The table lists the longitudinal speed of sound, Poisson's ratio and Young's modulus of 7 crystals of two elements, as calculated with r2SCAN+D3(BJ) in VASP.

| crystal | structure | longitudinal speed of sound (km/s) | Poisson's ratio | Young's modulus (GPa) |
|---|---|---|---|---|
| Mg2Si | antifluorite | 8.06 | 0.16 | 124.6 |
| BSb | zinc blende | 6.12 | 0.16 | 215.1 |
| SrS | rock salt | 5.31 | 0.23 | 89.1 |
| Sr2Si | antifluorite | 4.39 | 0.24 | 50.1 |
| GaSb | zinc blende | 4.18 | 0.25 | 81.0 |
| AlSb | zinc blende | 4.89 | 0.26 | 82.4 |
| CuTe | rock salt | 3.91 | 0.35 | 75.0 |

Crystals with a higher Young's modulus tend to have a higher longitudinal speed of sound as well. An exception is formed by BSb and Mg2Si: the Young's modulus of BSb (215.1 GPa) is higher than that of Mg2Si (124.6 GPa), yet its longitudinal speed of sound (6.12 km/s) is lower than that of Mg2Si (8.06 km/s). A steady fall of the Young's modulus is observed down the group in the series BSb 215.1 GPa, AlSb 82.4 GPa, GaSb 81.0 GPa, in which only one element is changed. The highest Young's modulus in the table is found for BSb (215.1 GPa), the lowest for Sr2Si (50.1 GPa).